### A table of densities of states near the Fermi level for crystals of three elements

For 9 crystals of three elements, the table gives the densities of states near the Fermi level. These are calculated values, obtained with PBEsol in FLEUR MaX-R8.1. The crystal structures were relaxed beforehand with r2SCAN. The column with the mean atomic mass needs no calculation, since it follows from the formula.

```
crystal,structure,mean atomic mass (u),DOS within 0.2 eV of the Fermi level (states/eV per atom)
W2Si3Ge,Amm2,87.4,0.1
Cd3PbTe4,Pm-3m,131.9,0.3
TaVC2,R-3m,64.0,0.4
ZrTi3N4,I4/mmm,36.4,0.4
TaReW,Amm2,183.7,0.5
Al2Ni3Cu,P4/mmm,48.9,0.5
NbPt6Mo,P-6m2,169.9,0.6
Y6Al2N,Fm-3m,66.8,0.7
Ti4Al3Ga,Cmmm,42.8,0.9
```

The density of states near the Fermi level and the mean atomic mass do not show any clear connection across these crystals. Of all the crystals listed, Ti4Al3Ga has the highest density of states near the Fermi level (0.9 states/eV per atom) and W2Si3Ge the lowest (0.1 states/eV per atom).